# Calculated mean nearest-neighbour distance and density of crystals of three elements

Below are 19 crystals of three elements. Their mean nearest-neighbour distance and density come from PET-MAD-S 1.6+D3(BJ) calculations run in UPET 0.3.1. The mean atomic mass needs no calculation of the crystal. It is fixed by the chemical formula.

```
crystal          mean atomic mass (u)  mean nearest-neighbour distance (Å)  density (g/cm³)
Na3PS4 (I-43m)                   28.5                                 2.34              2.3
TiBr2Cl2 (Cmmm)                  55.7                                 2.39              2.6
B4AsN3 (P-6m2)                   20.0                                 1.61              2.8
Al2SeS (Pmn2_1)                  41.2                                 2.36              2.8
Li2BrCl (Imma)                   32.3                                 2.60              3.0
TiCdCl6 (C2)                     46.6                                 2.38              3.1
CaV2O6 (C2/m)                    26.4                                 1.77              3.2
MgTiO3 (R-3)                     24.0                                 1.90              4.0
BaCa2F6 (Immm)                   36.8                                 2.40              4.0
SbAsS3 (Pmn2_1)                  58.6                                 2.38              4.1
ZrSeS (C2/m)                     67.4                                 2.61              4.6
MgZn3O4 (Amm2)                   35.6                                 1.96              5.1
AuBiBr4 (Cmmm)                  120.9                                 2.80              6.1
BaZrO3 (I4/mcm)                  55.3                                 2.26              6.2
ZnCdO2 (P3m1)                    52.4                                 2.01              6.3
Hf5Se4S6 (P3m1)                  93.4                                 2.58              6.6
HfSnO4 (Cmmm)                    60.2                                 2.06              8.2
W2Se3S (C2/m)                   106.1                                 2.46              8.8
Ru4SiGe3 (R3)                    81.3                                 2.41              9.7
```

- In most cases a crystal whose mean nearest-neighbour distance is larger than another's also has a mean atomic mass that is higher.
- One case against the tendency: Li2BrCl has a mean nearest-neighbour distance of 2.60 Å and HfSnO4 one of 2.06 Å, but the mean atomic mass of Li2BrCl (32.3 u) is lower than that of HfSnO4 (60.2 u).
- Of the crystals in the table, AuBiBr4 has the largest mean nearest-neighbour distance, 2.80 Å, and B4AsN3 the smallest, 1.61 Å.